The rows hold 14 films that contain oxygen. Their ionisation energy, electron affinity and minimum direct gap are calculated values, obtained with rev-vdW-DF2 in CP2K. All crystal structures had been relaxed with PBEsol before these calculations.

```
crystal	crystal structure	film	ionisation energy (eV)	electron affinity (eV)	minimum direct gap (eV)
NaTaO3(11-20)	R3c	11.0 Å	6.79	3.72	3.068
ZnSb2O6(100)	P4_2/mnm	4.7 Å	8.12	6.54	1.575
ZrHfO4(100)	Pmmn	3.6 Å	6.44	2.81	3.702
HfO2(100)	P4_2/nmc	7.1 Å	6.12	2.36	3.827
SiO2(001)	P4_12_12	8.8 Å	8.26	4.29	4.009
BaSrCu2O3(100)	–	13 Å, Sr at the surface	4.11	2.48	1.946
Ba3In2O6(101)	I4/mmm	12.4 Å	4.63	3.65	1.242
TaNO(001)	C2/m	6.4 Å	6.25	4.29	2.006
BaCu2PbO3(100)	–	13 Å, Pb at the surface	4.61	3.56	1.107
GaInO3(001)	C2/m	11.8 Å	6.79	6.22	0.605
BaCaCu2O3(100)	–	13 Å, Ca at the surface	4.33	2.75	1.758
Y2Si2O7(010)	P2_1/c	5.4 Å	6.50	2.87	3.643
Ba2Cu2O3(100)	–	13 Å, Ba at the surface	3.73	1.99	2.017
BaO(001)	rock salt	14.0 Å	3.37	1.48	1.964
```

The largest electron affinity belongs to ZnSb2O6(100) (6.54 eV), and the smallest electron affinity to BaO(001) (1.48 eV). Where the electron affinity is larger, the ionisation energy is mostly higher too.

Exceptions exist. Take Ba3In2O6(101): its electron affinity, 3.65 eV, is larger than that of ZrHfO4(100), 2.81 eV. Yet its ionisation energy, 4.63 eV, is lower than that of ZrHfO4(100), 6.44 eV. A further exception: TaNO(001) has a larger electron affinity than Y2Si2O7(010) (4.29 eV vs. 2.87 eV), but its ionisation energy is lower (6.25 eV vs. 6.50 eV). The electron affinity of NaTaO3(11-20) is 3.72 eV, that of Ba3In2O6(101) is 3.65 eV, nearly the same. The ionisation energy is 6.79 eV for NaTaO3(11-20) but 4.63 eV for Ba3In2O6(101).